**Density of states near the Fermi level, mean nearest-neighbour distance and density for a set of crystals that contain molybdenum**

Calculated density of states near the Fermi level, mean nearest-neighbour distance and density are given for 13 crystals that contain molybdenum, using r2SCAN as implemented in VASP 6.6.1. Unlike the other columns, the mean atomic mass comes from the formula alone.

| crystal | DOS within 0.2 eV of the Fermi level (states/eV per atom) | mean nearest-neighbour distance (Å) | mean atomic mass (u) | density (g/cm³) |
|---|---|---|---|---|
| TaMo (R-3m) | 0.763 | 2.76 | 138 | 13.752 |
| IrRu5WMo (Amm2) | 0.802 | 2.68 | 122 | 14.361 |
| MoSb (NiAs type) | 0.665 | 2.72 | 109 | 8.460 |
| HfTa2MoC4 (R3m) | 0.310 | 2.23 | 86 | 12.655 |
| HfMo2CN2 (P3m1) | 0.485 | 2.17 | 68 | 10.555 |
| Ti2WMoSi4 (Pmm2) | 0.435 | 2.57 | 61 | 6.921 |
| Nb3MoN4 (P-6m2) | 0.267 | 2.19 | 54 | 8.507 |
| WMoO5 (I4mm) | 0.381 | 1.87 | 51 | 4.824 |
| TiMoS4 (Cmmm) | 0.700 | 2.37 | 45 | 3.949 |
| CrMoCN (P-6m2) | 0.375 | 2.07 | 43 | 7.875 |
| NaMoSO (R3m) | 0.391 | 2.28 | 42 | 5.089 |
| VMoO5 (I4mm) | 0.292 | 1.81 | 32 | 3.290 |
| K2TiMoO6 (P4/mmm) | 0.092 | 2.08 | 32 | 4.374 |

Crystals with a higher density of states near the Fermi level tend to have a larger mean nearest-neighbour distance as well. Compared with Nb3MoN4, WMoO5 has a higher density of states near the Fermi level (0.381 states/eV per atom versus 0.267 states/eV per atom) and yet a smaller mean nearest-neighbour distance (1.87 Å versus 2.19 Å). HfMo2CN2 and HfTa2MoC4 also deviate from this trend. Although HfMo2CN2 has the higher density of states near the Fermi level (0.485 states/eV per atom against 0.310 states/eV per atom for HfTa2MoC4), its mean nearest-neighbour distance is smaller, at 2.17 Å compared with 2.23 Å. Across the set, density of states near the Fermi level spans 0.092 states/eV per atom (K2TiMoO6) to 0.802 states/eV per atom (IrRu5WMo).